This table gives calculated values of the band gap and formation energy for 13 crystals that contain aluminium. All calculations were carried out with HSE06 in VASP 6.6.1.

| crystal | band gap (eV) | formation energy (eV/atom) |
|---|---|---|
| Mg2AlAgS4 (Aem2) | 2.772 | -1.199 |
| La2AlInO6 (R-3) | 5.925 | -3.028 |
| Sr2VAlO6 (Fm-3m) | 2.638 | -2.946 |
| Al5In3Sb4As4 (Cm) | 0.757 | -0.193 |
| LaLuAl2O6 (P-3m1) | 5.016 | -3.288 |
| Al4Sb3P (P-43m) | 1.456 | -0.343 |
| Al5InN6 (P3m1) | 2.715 | -1.222 |
| AlGaAsP (Pmm2) | 1.925 | -0.578 |
| ZnAlNO (Pca2_1) | 3.651 | -1.609 |
| Sc3AlGa4As8 (Pm) | 1.443 | -0.654 |
| Sr2NbAlO6 (Fm-3m) | 4.612 | -3.154 |
| AlAg2BSe4 (I-4) | 2.383 | -0.459 |
| AlGaAg2O4 (R-3m) | 2.427 | -1.682 |

On the whole, the band gap is smaller where the formation energy is higher. Compare Mg2AlAgS4 with AlGaAg2O4: Mg2AlAgS4 has the higher formation energy (-1.199 eV/atom against -1.682 eV/atom) but the larger band gap (2.772 eV against 2.427 eV). Averaged over the 6 crystals that contain oxygen, the formation energy is -2.618 eV/atom. The remaining crystals average -0.664 eV/atom. The highest formation energy here is that of Al5In3Sb4As4, -0.193 eV/atom, and the lowest is found for LaLuAl2O6, -3.288 eV/atom.